## A computational survey of minimum optical phonon frequency and static permittivity in crystals of space group R3c

This table collects PBEsol results for the minimum optical phonon frequency and static permittivity of 13 crystals of space group R3c. I performed the calculations with the unnamed plane-wave code. Unlike the other columns, the mean atomic mass requires no calculation and is derived from the formula alone.

```
crystal   min. optical phonon at Γ (cm⁻¹)  static relative permittivity  mean atomic mass (u)
NaTaO3                               65.3                           138                    50
CaTiO3                              111.6                            53                    27
CdTiO3                               93.5                            41                    42
LiNbO3                              147.9                            39                    30
AlBiS3                               62.9                            31                    66
MgTiO3                              239.4                            24                    24
ScGaO3                              169.3                            18                    33
ScInO3                              139.3                            17                    42
ScAlO3                              235.9                            16                    24
Li3BiTe3                             26.3                            14                    88
Li3BiSe3                             44.6                            14                    67
MgSiO3                              268.4                            13                    20
Li3BiS3                              54.7                            13                    47
```

No consistent trend links the minimum optical phonon frequency to the static permittivity among these crystals.